For this table we took 10 crystals that contain silicon and ran WC calculations in ABINIT to get their band gaps. All the crystal structures had been relaxed beforehand with PBEsol, and those were the structures the calculations used. The mean atomic mass in the table was not a calculated result. It followed directly from the formula.

\begin{tabular}{lrrr}
\hline
crystal & structure & band gap (eV) & mean atomic mass (u) \\
\hline
SiO2 & P6\_222 & 5.61 & 20.0 \\
Si3N4 & Fd-3m & 3.34 & 20.0 \\
SiC & zinc blende & 1.28 & 20.0 \\
SiP2O7 & P6\_3/m & 6.02 & 20.2 \\
NbSi7C8 & P3m1 & 0.00 & 24.1 \\
HfSi5N8 & R-3m & 1.83 & 30.8 \\
CaSi2 & fluorite & 0.00 & 32.1 \\
NbSiC2 & P6\_3mc & 0.00 & 36.3 \\
CoSi & P4/mmm & 0.00 & 43.5 \\
Pt2MoSi3 & Pmc2\_1 & 0.00 & 95.1 \\
\hline
\end{tabular}

Crystals whose band gap was larger usually had a mean atomic mass that was lower, with some exceptions. One exception was SiP2O7 against Si3N4. SiP2O7 had the larger band gap (6.02 eV against 3.34 eV), yet its mean atomic mass was higher, 20.2 u against 20.0 u. We kept in mind that WC usually gives band gaps smaller than those measured.